Ionisation energy and layer spacing for a set of sheets that contain iodine

Below you will find 6 sheets that contain iodine with their ionisation energy and layer spacing, all of them computed with PBE+D3(BJ) in CP2K.

```
crystal      form  ionisation energy (eV)  layer spacing (Å)
HgI2     3 layers                     6.0             6.3221
SnPbI4   3 layers                     5.9             7.0840
CdI2     2 layers                     6.3             6.9085
LaIO     2 layers                     6.6             9.0694
LiIO4    4 layers                     8.5             3.0444
AsI3     4 layers                     6.0             6.8436
```

The ionisation energy ranges from 5.9 eV for SnPbI4 to 8.5 eV for LiIO4. The layer spacing does not follow the ionisation energy in any obvious pattern here.